Table: densities of states near the Fermi level of crystals that contain copper

We look at 13 crystals that contain copper. Their densities of states near the Fermi level were calculated with HSE12s. The code was VASP 6.6.1. The crystal structures were relaxed beforehand with r2SCAN. The mean atomic mass is not a calculated result. It follows from the formula.

| crystal | DOS within 0.2 eV of the Fermi level (states/eV per atom) | mean atomic mass (u) |
|---|---|---|
| CuAu (CsCl type) | 0.227 | 130 |
| CuPd (CsCl type) | 0.172 | 85 |
| Cu5AgSn2 (Pmm2) | 0.201 | 83 |
| Al4CuRh (C2/m) | 0.228 | 46 |
| CuPd2Sn (Heusler) | 0.294 | 99 |
| Al4CoCu (C2/m) | 0.211 | 38 |
| CuAg (CsCl type) | 0.251 | 86 |
| Al4CuRu (C2/m) | 0.159 | 45 |
| CuPd2Ge (Heusler) | 0.318 | 87 |
| InCu5Sn2 (Pmm2) | 0.226 | 84 |
| Cu5AuSn2 (Pmm2) | 0.212 | 94 |
| Al4NiCu (C2/m) | 0.318 | 38 |
| Cu5PdSn2 (Pmm2) | 0.238 | 83 |

Compare CuPd and CuAg. The mean atomic mass is almost equal (85 u, 86 u). The density of states near the Fermi level is not (0.172 states/eV per atom, 0.251 states/eV per atom). In this table, mean atomic mass and density of states near the Fermi level show no clear relation.